Calculations with optB88-vdW in CP2K 2026.2 gave the density and mean nearest-neighbour distance of 10 crystals that contain silver, which are collected in the table. Unlike the other columns, the mean atomic mass was not calculated but derived from the formula.

| crystal | structure | mean atomic mass (u) | density (g/cm³) | mean nearest-neighbour distance (Å) |
|---|---|---|---|---|
| AgPt3 | Cu3Au type | 173.3 | 17.8 | 2.838 |
| AgW | Cmmm | 145.9 | 14.3 | 2.697 |
| AgMo | Cmmm | 101.9 | 10.1 | 2.668 |
| CoAgO2 | R-3m | 49.7 | 7.7 | 2.102 |
| AgBiNF | P3m1 | 87.5 | 7.4 | 2.271 |
| SrAg2Si2 | I4/mmm | 71.9 | 5.8 | 2.662 |
| Ag2SnPbI6 | P4/m | 130.3 | 4.9 | 3.205 |
| LiAgF2 | P4/mmm | 38.2 | 4.7 | 2.378 |
| CuAgTcCl6 | R3 | 53.5 | 4.0 | 2.341 |
| LiAgTcCl6 | R3 | 47.2 | 3.6 | 2.415 |

Of all entries, Ag2SnPbI6 has the largest mean nearest-neighbour distance (3.205 Å) and CoAgO2 the smallest (2.102 Å). As a tendency, the crystals whose mean atomic mass is higher also show a larger mean nearest-neighbour distance. One departure from this concerns AgBiNF and LiAgTcCl6. Although the mean atomic mass of AgBiNF is higher, at 87.5 u against 47.2 u, its mean nearest-neighbour distance is smaller, at 2.271 Å against 2.415 Å.